The table lists the bulk moduli of 9 crystals of space group I4/mcm. The values were calculated with LDA in the unnamed code. The column for mean atomic mass is taken from the formula of each crystal. It is not a calculated result.

| crystal | mean atomic mass (u) | bulk modulus (GPa) |
|---|---|---|
| Pt3Ga | 163.7 | 262 |
| AuPb2 | 203.8 | 76 |
| Mg2Pt | 81.2 | 79 |
| Zr2Si | 70.2 | 139 |
| CoSn2 | 98.8 | 128 |
| AgIn2 | 112.5 | 76 |
| W2B | 126.2 | 360 |
| Zr2Ir | 124.9 | 148 |
| Al2Cu | 39.2 | 115 |

Knowing the bulk modulus of a crystal in this table says little about its mean atomic mass.